Calculated mean nearest-neighbour distance, c-axis Drude plasma energy and c-axis product of resistivity and mean free path of crystals of the WC type

This table collects our PBE results for the mean nearest-neighbour distance, c-axis Drude plasma energy and c-axis product of resistivity and mean free path of 12 crystals of the WC type. We run all calculations in GPAW.

```
crystal,mean nearest-neighbour distance (Å),c-axis Drude plasma energy (eV),c-axis product of resistivity and mean free path (×10⁻¹⁶ Ω m²)
MoC,2.196,3.79,19.3
CuPt,2.692,5.04,13.2
LiPt,2.662,3.39,31.1
WC,2.207,3.10,29.6
AlAg,2.805,6.94,11.7
NiCu,2.510,4.42,11.0
CoCu,2.503,5.60,9.7
RuRe,2.698,7.82,5.1
AlCu,2.599,6.39,12.2
CdAg,2.971,8.62,9.7
LiPd,2.643,3.39,33.6
IrRu,2.687,7.86,4.8
```

The mean nearest-neighbour distance is largest for CdAg, at 2.971 Å, and smallest for MoC, at 2.196 Å. Crystals with a larger mean nearest-neighbour distance mostly have a higher c-axis Drude plasma energy as well. LiPt and CoCu go against this tendency: LiPt has the larger mean nearest-neighbour distance (2.662 Å against 2.503 Å), yet its c-axis Drude plasma energy is lower, 3.39 eV against 5.60 eV. The mean nearest-neighbour distance of CuPt is 2.692 Å and that of RuRe is 2.698 Å, almost the same, yet the c-axis Drude plasma energy differs clearly, 5.04 eV against 7.82 eV.